Selected films that contain gold and their calculated density of states near the Fermi level and work function

Listed below are 6 films that contain gold together with their density of states near the Fermi level and work function. These quantities were computed with AM05, and the calculations were run in SIESTA 5.4.2. Structural relaxation preceded these calculations and was performed with PBEsol.

| crystal | crystal structure | film | DOS within 0.2 eV of the Fermi level (states/eV per atom) | work function (eV) |
|---|---|---|---|---|
| TiAu2(001) | I4/mmm | 8.5 Å | 1.19 | 5.0 |
| CoAu(111) | – | 8 Å, Au at the surface | 0.42 | 5.3 |
| In4Au(100) | C2/m | 12.1 Å | 0.41 | 3.9 |
| AgAuPdSn(100) | Pmn2_1 | 9.4 Å | 0.40 | 4.6 |
| InAu3BiSb(010) | P2_1/m | 8.2 Å | 0.34 | 3.9 |
| Li2GaAu(110) | F-43m | 8.7 Å | 0.28 | 3.6 |

Of all the entries, CoAu(111) shows the largest work function (5.3 eV), while Li2GaAu(110) shows the smallest work function (3.6 eV). The table shows a tendency for the work function to increase along with the density of states near the Fermi level, such that crystals with a higher density of states near the Fermi level mostly have a larger work function. A counterexample is provided by TiAu2(001) and CoAu(111). With a density of states near the Fermi level of 1.19 states/eV per atom, TiAu2(001) exceeds the 0.42 states/eV per atom of CoAu(111) in this respect, yet its work function is smaller: 5.0 eV, as opposed to 5.3 eV for CoAu(111).